**Bulk modulus and elastic constant C33 of crystals that contain thallium**

Calculations with PBEsol, run in VASP 6.6.1, gave the bulk modulus and elastic constant C33 of 10 crystals that contain thallium, which are listed in the table.

<table>
<tr><th>crystal</th><th>structure</th><th>bulk modulus (GPa)</th><th>C33 (GPa)</th></tr>
<tr><td>TlSbO3</td><td>R-3</td><td>33</td><td>14.0</td></tr>
<tr><td>GaTlAs2</td><td>P4/mmm</td><td>61</td><td>70.3</td></tr>
<tr><td>TlCuTe2</td><td>P-4m2</td><td>46</td><td>59.2</td></tr>
<tr><td>Cr2Tl</td><td>I4/mmm</td><td>169</td><td>182.1</td></tr>
<tr><td>Tl2CuAgTe4</td><td>I-4</td><td>43</td><td>55.8</td></tr>
<tr><td>Tl2IBr</td><td>P4/mmm</td><td>19</td><td>47.3</td></tr>
<tr><td>AlTlSb2</td><td>P-4m2</td><td>44</td><td>60.2</td></tr>
<tr><td>TlBiTe2</td><td>R-3m</td><td>35</td><td>43.5</td></tr>
<tr><td>TlCuSe2</td><td>I-42d</td><td>56</td><td>71.6</td></tr>
<tr><td>RbTlTe2</td><td>P6_3/mmc</td><td>26</td><td>45.2</td></tr>
</table>

The elastic constant C33 ranged from 14.0 GPa for TlSbO3 to 182.1 GPa for Cr2Tl, so these two crystals had the lowest and the highest elastic constant C33 in the set. The elastic constant C33 and the bulk modulus mostly rose together: crystals with a higher elastic constant C33 generally showed a higher bulk modulus. The tendency did not hold for Tl2IBr and TlSbO3. Although the elastic constant C33 of Tl2IBr was higher (47.3 GPa, compared with 14.0 GPa), its bulk modulus came out lower (19 GPa, compared with 33 GPa).